The band gaps of 9 crystals of three elements have been calculated with PBEsol0, using VASP. The results are collected in the following table. Relaxation of the crystal structures was carried out earlier with PBEsol. It should be kept in mind that the mean atomic mass is given by the formula alone.

```
crystal      structure  mean atomic mass (u)  band gap (eV)
Cd2TeSe           P3m1                107.85          1.665
ZrNiSn    half-Heusler                 89.54          1.224
Mg2Hg3S5          Imm2                 81.07          2.311
CsAgCl2         P4/mmm                 77.92          3.573
Ce2HfO6          P-3m1                 61.64          4.076
GaInO3             R32                 46.51          3.930
Al4As3P          P-43m                 45.46          2.598
AlCuCl4          P-42c                 38.72          5.164
NaGe2N3         Cmc2_1                 35.05          4.706
```

A tendency is seen for the band gap to fall as the mean atomic mass rises: a higher mean atomic mass mostly goes with a smaller band gap. Against the trend, a higher mean atomic mass is found for Ce2HfO6 than for Al4As3P (61.64 u and 45.46 u), whereas the band gap of Ce2HfO6 is larger: 4.076 eV, compared with 2.598 eV. Of all entries, AlCuCl4 has the largest band gap, at 5.164 eV, while ZrNiSn has the smallest, at 1.224 eV.